# Computed change in volume per atom and substitution energy of selected point defects in crystals that contain molybdenum

Listed are 8 point defects in crystals that contain molybdenum with their change in volume per atom and substitution energy, as calculated by rev-vdW-DF2 in CP2K 2026.2.

| crystal | crystal structure | defect | change in volume (%) | substitution energy (eV) |
|---|---|---|---|---|
| TaMoSe4 | P-6m2 | Bi-doped, cell of 24 atoms | 4.3 | 4.286 |
| TaWMo2Se8 | Pmm2 | Sb-doped, cell of 24 atoms | 0.8 | 2.091 |
| TaMoSe2S2 | P-6m2 | Sb-doped, −3% biaxial strain in the (0001) plane, cell of 24 atoms | 1.8 | 2.610 |
| WMoTe2Se2 | P-6m2 | Bi-doped, cell of 24 atoms | 0.1 | 1.327 |
| MoSeS | P6_3mc | I-doped, +1.5% biaxial strain in the (0001) plane, cell of 24 atoms | 2.9 | 2.106 |
| MoS2 | P6_3/mmc | Pd-doped, cell of 54 atoms | 0.7 | 4.813 |
| TaMo3S8 | Pmm2 | Br-doped, cell of 24 atoms | 1.4 | 0.093 |
| TaMoS4 | P-6m2 | As-doped, cell of 24 atoms | 0.7 | 2.525 |

The substitution energy is highest for Pd-doped MoS2, with 4.813 eV, and lowest for Br-doped TaMo3S8, with 0.093 eV. The change in volume per atom and the substitution energy do not appear to be related in any clear way here.

The defects are neutral, and their energies are given for atoms exchanged with the pure elements.